The table lists the band gap and surface energy of 13 films that contain sulfur, calculated with r2SCAN in GPAW 26.7.0.

| crystal | crystal structure | film | band gap (eV) | surface energy (J/m²) |
|---|---|---|---|---|
| ZrSiS(100) | P4/nmm | 5.3 Å | 0.000 | 1.876 |
| TiMo2S4(010) | C2/m | 4.7 Å | 0.000 | 0.944 |
| KHgS(001) | C2/m | 7.1 Å | 1.485 | 0.197 |
| ScS(110) | rock salt | 7.3 Å | 0.000 | 1.120 |
| Pb2SeS(100) | P4/nmm | 8.5 Å | 1.410 | 0.256 |
| TlS(101) | I4/mcm | 7.7 Å | 1.528 | 0.401 |
| GaInS3(11-20) | R3c | 12.7 Å | 1.827 | 0.180 |
| FeS2(100) | Pnnm | 8.8 Å | 0.000 | 2.062 |
| CuS2(001) | Pa-3 | 8.6 Å | 0.000 | 0.320 |
| KBiS2(11-20) | R-3m | 8.2 Å | 2.364 | 0.313 |
| Cd4TeSeS2(010) | Cm | 10.7 Å | 1.779 | 0.302 |
| CdBiS2Br(100) | C2/m | 6.6 Å | 1.133 | 0.444 |
| Lu2S3(0001) | R-3c | 9.0 Å | 2.927 | 0.308 |

Crystals with a higher surface energy mostly have a smaller band gap. Compare KBiS2(11-20) and KHgS(001): the surface energy is 0.313 J/m² against 0.197 J/m², the band gap 2.364 eV against 1.485 eV, so KBiS2(11-20) combines a higher surface energy with a band gap that is larger. Another pair runs against the tendency: TlS(101) has the higher surface energy (0.401 J/m², against 0.256 J/m² for Pb2SeS(100)) but the larger band gap (1.528 eV, against 1.410 eV).